### Summary of effective hole mass and density in crystals that contain titanium

Below are effective hole mass and density of 8 crystals that contain titanium, all computed with r2SCAN using VASP.

```
crystal	hole mass (mₑ)	density (g/cm³)
BaTiTe3 (P3m1)	0.8	5.5
Ti3SnPb2O9 (P4/mmm)	0.5	7.5
HfTiPb2O6 (R3m)	0.6	9.2
Mg2TiO4 (I-42d)	2.5	3.0
Hf2TiO6 (P-3m1)	0.7	9.1
BaTiPbO4 (I4mm)	0.8	7.2
SrZrTiPbO6 (Pmm2)	0.6	6.5
CaTiO3 (I4/mcm)	2.0	4.0
```

Values of density run from 3.0 g/cm³ (Mg2TiO4) up to 9.2 g/cm³ (HfTiPb2O6). Broadly, a crystal with a higher density has a smaller effective hole mass. An exception: HfTiPb2O6 has the higher density (9.2 g/cm³ against 7.5 g/cm³ for Ti3SnPb2O9) but a larger effective hole mass (0.6 mₑ against 0.5 mₑ).

Whether every one of these crystals can be made is not shown by such calculations. Some exist only on paper.